# Change in volume per atom and distance to the site's neighbours for a set of point defects in crystals that contain silicon

Below are the change in volume per atom and distance to the site's neighbours of 17 point defects in crystals that contain silicon, all calculated in VASP at the PBEsol level.

| crystal | crystal structure | defect | change in volume (%) | mean distance to neighbours (Å) |
|---|---|---|---|---|
| TaSiC2 | P3m1 | 25% B | −4.09 | 1.77 |
| SiC | zinc blende | N-doped, cell of 54 atoms | −0.53 | 1.91 |
| Si6Ge7Sn | R3 | C-doped, cell of 42 atoms | −3.04 | 2.05 |
| EuAl2Si2 | P-3m1 | 16.7% Bi | 5.65 | 2.81 |
| SiGe | P3m1 | P-doped, cell of 24 atoms | −1.38 | 2.34 |
| NiRuSi2 | P2_1 | Zn-doped, cell of 32 atoms | 0.66 | 2.65 |
| LiInSi2O6 | C2/c | Al-doped, cell of 40 atoms | 1.38 | 1.75 |
| Si7Ge | R-3m | Sb-doped, cell of 32 atoms | 2.30 | 2.69 |
| Si5Ge3 | Pm | 20% As | 2.12 | 2.47 |
| NbSiC2 | P3m1 | 16.7% N | −1.03 | 2.02 |
| CaSi2 | R-3m | Ge-doped, −1.2% biaxial strain in the (0001) plane, cell of 48 atoms | 0.03 | 2.43 |
| LaIrSi3 | I4mm | 3.7% Al | 0.42 | 2.61 |
| Si5Ge6Sn | P3m1 | Bi-doped, cell of 48 atoms | 2.01 | 2.70 |
| Si5Ge | I-4m2 | Mg-doped, cell of 30 atoms | 1.90 | 2.57 |
| Si2SnO6 | C2 | In-doped, cell of 36 atoms | 1.27 | 2.03 |
| Si | R-3 | 3.12% As | 0.66 | 2.45 |
| TiSi2 | Cmcm | 5% Sb | 2.62 | 2.85 |

EuAl2Si2 with 16.7% Bi has the largest change in volume per atom in the table, 5.65 %, and TaSiC2 with 25% B the smallest, −4.09 %. In most pairs of crystals, the one with the larger change in volume per atom also has the larger distance to the site's neighbours. Al-doped LiInSi2O6 goes against this: its change in volume per atom is larger than that of P-doped SiGe (1.38 % against −1.38 %), yet its distance to the site's neighbours is smaller (1.75 Å against 2.34 Å). Averaged over the 3 crystals that contain carbon, the change in volume per atom is −1.88 %, against 1.19 % for the remainder.